## Log entry: band gap on the k-point mesh and lattice parameter c of crystals of space group P4_32_12 that contain oxygen

This entry collects band gap on the k-point mesh and lattice parameter c of 7 crystals of space group P4_32_12 that contain oxygen. We calculated everything with PBE+U, using VASP 6.6.1. Gaps under 0.1 eV are given as zero.

| crystal | gap on the k-point mesh (eV) | c (Å) |
|---|---|---|
| Mn2Ag2O3 | 0.6 | 10.45 |
| Tl2Co2O3 | 0.8 | 10.83 |
| Na2Mn2O3 | 1.0 | 9.45 |
| Mn2Tl2O3 | 1.0 | 11.18 |
| Li2Fe2O3 | 1.6 | 8.46 |
| Li2Co2O3 | 1.6 | 8.43 |
| K2Ni2O3 | 2.1 | 10.96 |

The lattice parameter c runs from 8.43 Å for Li2Co2O3 up to 11.18 Å for Mn2Tl2O3. Knowing the band gap on the k-point mesh here doesn't tell you much about the lattice parameter c.